# Crystals of space group R-3 that contain oxygen, maximum zone-centre phonon frequency without LO shift, density and minimum optical phonon frequency

The table lists maximum zone-centre phonon frequency without LO shift, density and minimum optical phonon frequency for 12 crystals of space group R-3 that contain oxygen, calculated with SevenNet-l3i5 in SevenNet. Mean atomic masses are taken from the formulas, not from the calculations.

```
crystal    max. phonon at Γ, no LO shift (cm⁻¹)  density (g/cm³)  mean atomic mass (u)  min. optical phonon at Γ (cm⁻¹)
VMnB2O6                                  1082.3            3.824                  22.3                              161
TaAg2SbO6                                 832.0            8.282                  61.4                               73
Mg6TeSO12                                 787.1            3.849                  24.9                               95
ZnIn2SiO6                                 695.8            6.421                  41.9                              111
Y2ScAlO6                                  687.7            4.914                  34.6                              105
AlRuBi2O6                                 669.4            8.975                  64.2                               79
La2TiGaO6                                 647.7            6.619                  49.1                              -53
La2ScTiO6                                 610.5            5.962                  46.7                              -38
MgSnO3                                    607.3            5.403                  38.2                              145
MgRuO3                                    598.8            5.322                  34.7                              156
LiBiO3                                    578.1            6.708                  52.8                               82
La2HgSnO6                                 565.8            7.310                  69.3                               56
```

Of the crystals listed, VMnB2O6 has the highest minimum optical phonon frequency and La2TiGaO6 the lowest. The table shows a tendency toward a lower minimum optical phonon frequency in crystals with a higher mean atomic mass. One exception: AlRuBi2O6, with mean atomic mass 64.2 u, has a minimum optical phonon frequency of 79 cm⁻¹, while La2TiGaO6, with mean atomic mass 49.1 u, has -53 cm⁻¹. So AlRuBi2O6 has the higher mean atomic mass but its minimum optical phonon frequency is higher. The mean minimum optical phonon frequency is -12 cm⁻¹ among the 3 crystals that contain lanthanum and 112 cm⁻¹ among the others. Imaginary phonon frequencies appear in the table with a minus sign. A structure with such a frequency is not stable in the form computed.